# Point defects in crystals that contain aluminium compared by change in volume per atom and maximum gap near the Fermi level

This entry covers 9 point defects in crystals that contain aluminium. Their change in volume per atom and maximum gap near the Fermi level come from r2SCAN calculations run in GPAW.

| crystal | crystal structure | defect | change in volume (%) | max. gap near the Fermi level (eV) |
|---|---|---|---|---|
| Al2AsP | P-4m2 | 25% Te | 2.65 | 1.423 |
| Al3Ga4As7 | Cm | Si-doped, cell of 28 atoms | 0.13 | 1.267 |
| Al5InP6 | P3m1 | 16.7% C | -7.44 | 1.139 |
| AlInAs2 | Cm | Ti-doped, cell of 24 atoms | -0.83 | 0.678 |
| AlGa3Sb4 | Pmm2 | Te-doped, cell of 32 atoms | 1.26 | 0.621 |
| AlGa2Sb3 | Cm | 8.33% Te | 1.60 | 0.610 |
| AlAgAs2P2 | C2 | Se-doped, cell of 24 atoms | 0.28 | 0.481 |
| Al2GaIn2Sb5 | Imm2 | 20% Sn | 0.40 | 0.344 |
| Al2Ga2Sb2AsP | Pm | 25% Si | -0.45 | 0.320 |

Knowing the change in volume per atom of a crystal in this table tells you little about its maximum gap near the Fermi level. Al2AsP with 25% Te has the largest change in volume per atom in the table, at 2.65 %, and Al5InP6 with 16.7% C the smallest, at -7.44 %. Averaged over the 3 crystals that contain indium, the change in volume per atom is -2.62 %. For the rest it is 0.91 %.